### Calculated band gap and formation energy of crystals of four elements

Using the unnamed code at the r2SCAN+D3(BJ) level, we obtain the band gap and formation energy for 9 crystals of four elements. The table below summarizes them.

| crystal | structure | band gap (eV) | formation energy (eV/atom) |
|---|---|---|---|
| Ga3BSb2N2 | Pm | 0.0 | -0.14 |
| Al3BSb2N2 | Pm | 0.0 | -0.34 |
| ZnBeTeSe | I-4m2 | 2.1 | -0.62 |
| ZnBeTeSe | Ima2 | 2.0 | -0.62 |
| Ti2Sn2SeS7 | P3m1 | 0.3 | -1.03 |
| Zr2Sn2SeS7 | P3m1 | 1.0 | -1.22 |
| Li3AlGa2O6 | Cm | 1.8 | -2.27 |
| Li6SiSn2F18 | P3 | 6.7 | -3.12 |
| Li6Si2SnF18 | P3 | 7.1 | -3.26 |

- Ga3BSb2N2 shows the highest formation energy in the table (-0.14 eV/atom), while Li6Si2SnF18 shows the lowest (-3.26 eV/atom).
- A larger band gap tends to go with a lower formation energy in this table.
- Compare ZnBeTeSe (I-4m2) with Zr2Sn2SeS7. The band gap of ZnBeTeSe (I-4m2) is larger (2.1 eV against 1.0 eV), while its formation energy is higher (-0.62 eV/atom against -1.22 eV/atom).
- If we separate the 3 crystals that contain lithium from the rest, their mean formation energy is -2.88 eV/atom, against -0.66 eV/atom for the remainder.